## Results: maximum gap near the Fermi level, distance to the site's neighbours and change in volume per atom for bismuth-doped crystals

This table holds the maximum gap near the Fermi level, distance to the site's neighbours and change in volume per atom of 16 bismuth-doped crystals, calculated with GFN1-xTB in tblite.

```
crystal,crystal structure,defect,max. gap near the Fermi level (eV),mean distance to neighbours (Å),change in volume (%)
WMoSe3S,P3m1,"Bi-doped, cell of 24 atoms",0.529,2.9944,3.03
Cu2HgBr4,I-42m,"Bi-doped, cell of 35 atoms",2.329,2.8851,2.42
WSeS,P3m1,"Bi-doped, cell of 36 atoms",0.461,2.8816,0.77
WSe2,P6_3/mmc,"Bi-doped, −0.5% biaxial strain in the (0001) plane, cell of 24 atoms",0.438,2.8540,1.47
SiGe,R3m,"Bi-doped, cell of 42 atoms",0.203,2.6979,1.02
Si5Ge3,Cm,"Bi-doped, cell of 32 atoms",0.242,2.6869,1.34
Si3Ge5,P3m1,"Bi-doped, cell of 72 atoms",0.231,2.6860,0.53
Si7Ge3,Cm,"Bi-doped, cell of 30 atoms",0.388,2.6856,1.37
Si8GeSn,R3m,"Bi-doped, cell of 40 atoms",0.272,2.6553,0.31
WMoSe4,P-6m2,"Bi-doped, +2.4% biaxial strain in the (0001) plane, cell of 24 atoms",0.219,2.6470,-1.08
GeSiC2,P-4m2,"Bi-doped, cell of 32 atoms",2.028,2.3071,2.80
GeC,P6_3mc,"Bi-doped, −2% biaxial strain in the (0001) plane, cell of 32 atoms",1.144,2.2479,2.26
BAs,zinc blende,"Bi-doped, cell of 54 atoms",1.156,2.2169,1.51
Si4SnC5,R3m,"Bi-doped, cell of 40 atoms",1.446,2.1690,1.95
SiC,I-4m2,"Bi-doped, +0.5% biaxial strain in the (001) plane, cell of 32 atoms",1.902,2.1686,1.44
Si3SnC4,R3m,"Bi-doped, cell of 32 atoms",1.451,2.1670,1.76
```

- Of all entries, Bi-doped WMoSe3S comes out with the largest change in volume per atom (3.03 %). The smallest change in volume per atom is that of Bi-doped WMoSe4, at -1.08 %.
- On the whole, the maximum gap near the Fermi level is larger where the change in volume per atom is larger.
- I note Bi-doped WMoSe3S against Bi-doped SiC as an exception: the change in volume per atom is 3.03 % vs. 1.44 %, so the change in volume per atom of Bi-doped WMoSe3S is larger, while its maximum gap near the Fermi level, 0.529 eV, is smaller than the 1.902 eV I get for Bi-doped SiC.
- I see the same break in the pattern for Bi-doped SiGe compared with Bi-doped Si8GeSn. Bi-doped SiGe has a larger change in volume per atom, 1.02 % to 0.31 %, while its maximum gap near the Fermi level (0.203 eV) is smaller than that of Bi-doped Si8GeSn (0.272 eV).